**Calculated minimum direct gap and electron affinity for films with (110) faces**

For each of 11 films with (110) faces, the minimum direct gap and electron affinity were calculated with HSEsol in VASP and entered in the table below. Geometries were taken from a prior relaxation with PBE.

| crystal | crystal structure | film | minimum direct gap (eV) | electron affinity (eV) |
|---|---|---|---|---|
| HgTe(110) | zinc blende | 9.4 Å | 1.14 | 4.35 |
| InAs(110) | zinc blende | 8.7 Å | 1.35 | 4.02 |
| InP(110) | zinc blende | 12.6 Å | 1.67 | 3.98 |
| SiGe(110) | zinc blende | 7.9 Å, H-capped | 1.85 | 3.20 |
| AlAs(110) | zinc blende | 10.1 Å | 1.91 | 4.45 |
| GaCuSe2(110) | I-42d | 8.0 Å | 1.96 | 4.00 |
| InCuSe2(110) | I-42d | 4.1 Å | 2.01 | 3.96 |
| BSb(110) | zinc blende | 3.7 Å | 2.35 | 3.90 |
| CdS(110) | zinc blende | 4.1 Å | 3.04 | 3.65 |
| AlP(110) | zinc blende | 3.9 Å | 3.19 | 3.55 |
| SiO2(110) | C222_1 | 4.4 Å | 7.28 | 2.44 |

The minimum direct gap and the electron affinity broadly run against each other: crystals whose minimum direct gap is larger mostly have a smaller electron affinity. A departure from this is found for InCuSe2(110) and SiGe(110). Although the minimum direct gap of InCuSe2(110) is larger (2.01 eV versus 1.85 eV), its electron affinity is larger (3.96 eV versus 3.20 eV).